This table gathers calculated values of density of states near the Fermi level, basal-plane Drude plasma energy and c-axis product of resistivity and mean free path for 6 crystals that contain carbon. The calculations used PBEsol and were run in VASP.

```
crystal,DOS within 0.2 eV of the Fermi level (states/eV per atom),basal-plane Drude plasma energy (eV),c-axis product of resistivity and mean free path (×10⁻¹⁶ Ω m²)
TiMo2CN2 (P-3m1),0.5,6.63,13.8
VMoC (P3m1),0.5,4.87,8.1
TiVCN (R3m),0.4,5.45,13.8
Zr3CN2 (P-3m1),0.3,7.21,8.6
ZrHf2CN2 (I4/mmm),0.2,7.30,19.0
Hf3C2N (P-3m1),0.2,5.92,22.7
```

As a general tendency, the c-axis product of resistivity and mean free path is smaller in crystals whose density of states near the Fermi level is higher. Compare TiMo2CN2 and Zr3CN2: the density of states near the Fermi level is higher for TiMo2CN2 (0.5 states/eV per atom against 0.3 states/eV per atom), while the c-axis product of resistivity and mean free path of TiMo2CN2 is larger (13.8 ×10⁻¹⁶ Ω m² against 8.6 ×10⁻¹⁶ Ω m²). Calculations of this kind do not show whether all of these crystals can be made, and some of them exist only on paper.